This table holds the band gaps of 11 crystals that contain strontium, calculated with GLLB-SC in GPAW. Structure relaxation was done earlier, with PBE. Unlike the other columns, the mean atomic mass follows directly from the formula.

\begin{tabular}{lrr}
\hline
crystal & band gap (eV) & mean atomic mass (u) \\
\hline
SrF2 (fluorite) & 12.7 & 41.87 \\
SrPbF4 (R-3m) & 7.9 & 61.80 \\
Sr2SI2 (Ibam) & 6.0 & 92.22 \\
SrSb2O6 (P-31m) & 5.5 & 47.46 \\
SrTiSnPbO6 (R3m) & 5.0 & 55.74 \\
Sr2HfTiO6 (Fm-3m) & 4.8 & 49.76 \\
BaSrTi2O6 (Amm2) & 4.2 & 41.67 \\
BaSrTi2O6 (Imm2) & 4.2 & 41.67 \\
SrSnSe2 (Fd-3m) & 2.6 & 91.07 \\
Sr2InSbN4 (C2/m) & 1.5 & 58.48 \\
SrPbPI (Pmm2) & 0.9 & 113.17 \\
\hline
\end{tabular}

SrF2 has the largest band gap in the table, 12.7 eV, and SrPbPI has the smallest band gap, 0.9 eV. Set side by side, the band gaps and mean atomic masses of these crystals show no clear pattern.